Summary of computed maximum gap near the Fermi level and distance to the site's neighbours for point defects in crystals that contain silicon

For 7 point defects in crystals that contain silicon, the maximum gap near the Fermi level and distance to the site's neighbours were calculated with r2SCAN using VASP. The results are given in the table below.

```
crystal     crystal structure                      defect  max. gap near the Fermi level (eV)  mean distance to neighbours (Å)
Si7Ge                      Pm  Bi-doped, cell of 32 atoms                                 0.3                           2.6524
Si                    diamond                    3.12% Sb                                 0.7                           2.5694
SiGe                    P-6m2                     12.5% P                                 0.2                           2.3774
Si3GeO8                  Immm  Fe-doped, cell of 36 atoms                                 1.2                           1.8570
Si2Ge3SnN8                 Pm  Al-doped, cell of 28 atoms                                 2.6                           1.8221
ZrSiO4               I4_1/amd  Cr-doped, cell of 48 atoms                                 1.7                           1.7507
SrSiO3                    P-1   H-doped, cell of 30 atoms                                 5.2                           1.5046
```

The largest distance to the site's neighbours in the set belonged to Bi-doped Si7Ge, at 2.6524 Å, while H-doped SrSiO3 had the smallest distance to the site's neighbours, at 1.5046 Å. A tendency was seen for the distance to the site's neighbours to be smaller in crystals with a larger maximum gap near the Fermi level. Compared with SiGe with 12.5% P, Bi-doped Si7Ge had a larger maximum gap near the Fermi level (0.3 eV against 0.2 eV) but a larger distance to the site's neighbours (2.6524 Å against 2.3774 Å), contrary to the trend. For the 3 crystals that contain oxygen, the distance to the site's neighbours averaged 1.7041 Å. The other crystals averaged 2.3553 Å.